# Density of states near the Fermi level, formation energy and volume per atom computed for crystals that contain hafnium

I calculated the density of states near the Fermi level, formation energy and volume per atom of 15 crystals that contain hafnium with PBE, using GPAW, and the values are collected in the table below.

\begin{tabular}{lrrr}
\hline
crystal & DOS within 0.2 eV of the Fermi level (states/eV per atom) & formation energy (eV/atom) & volume per atom (Å³) \\
\hline
HfVN2 (P-6m2) & 0.5 & -1.1687 & 10.29 \\
ZrHf2Ti2N5 (Imm2) & 0.4 & -1.6724 & 11.07 \\
Zr4HfN5 (I4/m) & 0.3 & -1.7471 & 11.99 \\
ZrHfCo4Si4 (Cmmm) & 0.5 & -0.7732 & 13.52 \\
HfW3C4 (P-43m) & 0.5 & 0.2238 & 13.61 \\
Hf2SN (P4/mmm) & 0.5 & -1.0561 & 14.61 \\
HfC (P6\_3/mmc) & 0.1 & -0.7145 & 14.98 \\
HfNiSi2 (Pmma) & 0.4 & -0.4847 & 15.24 \\
HfTi3Si3Ge (Pm) & 0.3 & -0.7204 & 15.89 \\
Hf2SeN (Pmm2) & 0.5 & -1.0648 & 16.01 \\
HfPtSi2 (Pmma) & 0.5 & -0.5946 & 16.46 \\
CaHfRu4Ge4 (C2/m) & 0.5 & -0.4106 & 17.51 \\
YHfCoNi (Pmc2\_1) & 0.8 & -0.3099 & 17.87 \\
HfTaSi (P3\_212) & 0.7 & -0.2899 & 17.88 \\
Hf2Ga (I4/mcm) & 1.0 & -0.3861 & 20.01 \\
\hline
\end{tabular}

As far as I can see, volume per atom and formation energy tend to rise together here. I'd point out HfPtSi2 and HfW3C4 as a counterexample. HfPtSi2 has a volume per atom of 16.46 Å³ and HfW3C4 one of 13.61 Å³, while their formation energies are −0.5946 eV/atom and 0.2238 eV/atom, so the formation energy of HfPtSi2 is lower. I find almost equal volumes per atom for ZrHfCo4Si4 and HfW3C4, 13.52 Å³ and 13.61 Å³, yet the formation energy is −0.7732 eV/atom for one and 0.2238 eV/atom for the other. Of all the crystals here, Hf2Ga has the largest volume per atom, 20.01 Å³, and HfVN2 the smallest volume per atom, 10.29 Å³.

These results don't show which of the crystals can be made. Some of them exist only on paper.